This table contains 12 crystals that contain aluminium. Their effective electron mass and effective hole mass were not taken from experiment but calculated with r2SCAN in the unnamed plane-wave code.

\begin{tabular}{lrrr}
\hline
crystal & structure & electron mass (mₑ) & hole mass (mₑ) \\
\hline
Sc2AlInN4 & Pmmm & 0.332 & 0.4 \\
AlGa3Sb2P2 & Cm & 0.123 & 0.2 \\
Al3Ga2As5 & R3m & 0.100 & 0.2 \\
Sr4AlGa3Si4H4 & P3m1 & 0.276 & 0.8 \\
NbAlSiGeO8 & I-4m2 & 1.911 & 2.3 \\
AlAgSeS & I2\_12\_12\_1 & 0.208 & 1.0 \\
Al2Ga3InAs6 & P31m & 0.076 & 0.2 \\
Al3BAsP3 & Pmm2 & 0.386 & 0.3 \\
MgZrAl2O6 & R32 & 0.762 & 0.9 \\
Sc2Al4GaInO12 & P-1 & 0.399 & 1.4 \\
Al3GaSb3P & R3m & 0.152 & 0.2 \\
LuAlO3 & cubic perovskite & 0.457 & 0.7 \\
\hline
\end{tabular}

The average effective hole mass differs between the 4 crystals that contain oxygen (1.3 mₑ) and the rest of the table (0.4 mₑ). Crystals with a larger effective electron mass tend to have a larger effective hole mass as well. An exception to this tendency is Al3BAsP3: its effective electron mass is larger than that of AlAgSeS (0.386 mₑ against 0.208 mₑ), yet its effective hole mass is smaller (0.3 mₑ against 1.0 mₑ). A further exception is found for MgZrAl2O6 and Sc2Al4GaInO12: the effective electron mass of MgZrAl2O6 is larger (0.762 mₑ against 0.399 mₑ), yet its effective hole mass is smaller (0.9 mₑ against 1.4 mₑ).